## Calculated elastic constant C33, elastic constant C12 and mean nearest-neighbour distance of crystals of four elements

For each of 12 crystals of four elements, the table shows the elastic constant C33, elastic constant C12 and mean nearest-neighbour distance. These figures were computed with MACE-MPA-0, using MACE 0.3.16.

```
crystal             C33 (GPa)  C12 (GPa)  mean nearest-neighbour distance (Å)
K2Ca2AsP (P4mm)         37.51       6.70                                3.020
La2FeP2Se (P-6m2)      101.99      30.49                                2.604
Na2SnPbO4 (P-6m2)      118.82      79.99                                2.188
LuTiSO2 (P4/mmm)       151.47     148.39                                2.180
Hf2ZnCuO6 (R3)         208.75     181.02                                2.053
Zr2NiPtSn2 (R3m)       218.84      99.44                                2.665
Y2AlInO6 (R3)          231.70     138.99                                2.041
ZrTaAlC (P-6m2)        247.06      96.57                                2.389
Co2Ni2PdPt3 (P4mm)     265.49     114.74                                2.640
La2ScInO6 (P4/mmm)     296.14     134.98                                2.215
Mn2AlInCo4 (R-3m)      312.98      97.04                                2.445
Ca2ZrHfO6 (P4/mmm)     339.60     147.78                                2.228
```

Crystals with a larger mean nearest-neighbour distance tend to have a lower elastic constant C12. Co2Ni2PdPt3 and Na2SnPbO4 go against this. Although Co2Ni2PdPt3 has the larger mean nearest-neighbour distance of the two (2.640 Å and 2.188 Å), its elastic constant C12 of 114.74 GPa is higher than the 79.99 GPa of Na2SnPbO4. With 2.604 Å and 2.640 Å, La2FeP2Se and Co2Ni2PdPt3 have almost equal mean nearest-neighbour distances. Their elastic constants C12, 30.49 GPa and 114.74 GPa, are clearly apart. The mean nearest-neighbour distance ranges from 2.041 Å for Y2AlInO6 to 3.020 Å for K2Ca2AsP.